Results for crystals of three elements: density and mean nearest-neighbour distance

Listed are 11 crystals of three elements with their density and mean nearest-neighbour distance, as calculated in VASP with LDA. Mean atomic masses were taken from the formulas and were not a result of the calculations.

<table>
<tr><th>crystal</th><th>structure</th><th>density (g/cm³)</th><th>mean atomic mass (u)</th><th>mean nearest-neighbour distance (Å)</th></tr>
<tr><td>KNO3</td><td>Pmmn</td><td>2.75</td><td>20.22</td><td>1.5440</td></tr>
<tr><td>Si2GeO6</td><td>C2</td><td>3.32</td><td>24.98</td><td>1.6311</td></tr>
<tr><td>CaCo2O4</td><td>Cmcm</td><td>5.81</td><td>31.71</td><td>1.9241</td></tr>
<tr><td>B2AsP</td><td>P-4m2</td><td>4.29</td><td>31.88</td><td>1.9846</td></tr>
<tr><td>CuAsN2</td><td>I-42d</td><td>6.39</td><td>41.62</td><td>1.8736</td></tr>
<tr><td>Al3SbP2</td><td>Imm2</td><td>3.23</td><td>44.11</td><td>2.4011</td></tr>
<tr><td>TiMoSi</td><td>I4_1md</td><td>6.15</td><td>57.30</td><td>2.4278</td></tr>
<tr><td>Si2GeSn</td><td>P3m1</td><td>4.37</td><td>61.88</td><td>2.4254</td></tr>
<tr><td>PdPt2Si3</td><td>P4mm</td><td>11.42</td><td>96.81</td><td>2.4250</td></tr>
<tr><td>TaWN</td><td>R3m</td><td>16.99</td><td>126.27</td><td>2.1436</td></tr>
<tr><td>TiZnAu6</td><td>P4/mmm</td><td>16.58</td><td>161.88</td><td>2.7973</td></tr>
</table>

A tendency showed between mean atomic mass and mean nearest-neighbour distance: the two mostly rose together. TaWN and TiMoSi did not fit the tendency. TaWN had the higher mean atomic mass, 126.27 u against 57.30 u, and still the smaller mean nearest-neighbour distance, 2.1436 Å against 2.4278 Å.